Maximum zone-centre phonon frequency without LO shift and density for elemental crystals

The table lists the maximum zone-centre phonon frequency without LO shift and density of 18 elemental crystals. All values were calculated with PBE in CP2K.

```json
[
  {"crystal": "Pt (hcp)", "max. phonon at Γ, no LO shift (cm⁻¹)": 171.8, "density (g/cm³)": 20.549},
  {"crystal": "W (hcp)", "max. phonon at Γ, no LO shift (cm⁻¹)": 212.0, "density (g/cm³)": 18.565},
  {"crystal": "Ru (hcp)", "max. phonon at Γ, no LO shift (cm⁻¹)": 252.9, "density (g/cm³)": 12.093},
  {"crystal": "Rh (hcp)", "max. phonon at Γ, no LO shift (cm⁻¹)": 240.0, "density (g/cm³)": 12.028},
  {"crystal": "Hg (P6/mmm)", "max. phonon at Γ, no LO shift (cm⁻¹)": 50.5, "density (g/cm³)": 11.106},
  {"crystal": "Pb (hcp)", "max. phonon at Γ, no LO shift (cm⁻¹)": 65.5, "density (g/cm³)": 10.735},
  {"crystal": "Cu (hcp)", "max. phonon at Γ, no LO shift (cm⁻¹)": 225.2, "density (g/cm³)": 8.650},
  {"crystal": "Nb (P6/mmm)", "max. phonon at Γ, no LO shift (cm⁻¹)": 190.3, "density (g/cm³)": 8.346},
  {"crystal": "In (P6/mmm)", "max. phonon at Γ, no LO shift (cm⁻¹)": 85.7, "density (g/cm³)": 6.726},
  {"crystal": "Zr (P6/mmm)", "max. phonon at Γ, no LO shift (cm⁻¹)": 142.0, "density (g/cm³)": 6.456},
  {"crystal": "Ge (I4_1/amd)", "max. phonon at Γ, no LO shift (cm⁻¹)": 159.4, "density (g/cm³)": 6.187},
  {"crystal": "Te (P3_221)", "max. phonon at Γ, no LO shift (cm⁻¹)": 128.1, "density (g/cm³)": 6.067},
  {"crystal": "Ge (P4_32_12)", "max. phonon at Γ, no LO shift (cm⁻¹)": 259.8, "density (g/cm³)": 5.507},
  {"crystal": "Ge (diamond)", "max. phonon at Γ, no LO shift (cm⁻¹)": 270.8, "density (g/cm³)": 5.012},
  {"crystal": "Ti (P6/mmm)", "max. phonon at Γ, no LO shift (cm⁻¹)": 214.9, "density (g/cm³)": 4.635},
  {"crystal": "Si (R-3)", "max. phonon at Γ, no LO shift (cm⁻¹)": 473.6, "density (g/cm³)": 2.562},
  {"crystal": "Si (C2/m)", "max. phonon at Γ, no LO shift (cm⁻¹)": 531.1, "density (g/cm³)": 2.201},
  {"crystal": "Rb (hcp)", "max. phonon at Γ, no LO shift (cm⁻¹)": 46.1, "density (g/cm³)": 1.541}
]
```

The density spans from 1.541 g/cm³ for Rb to 20.549 g/cm³ for Pt. The density and the maximum zone-centre phonon frequency without LO shift show no clear relation in this table. Volumes from PBE are usually slightly too large. So the densities are usually slightly too low.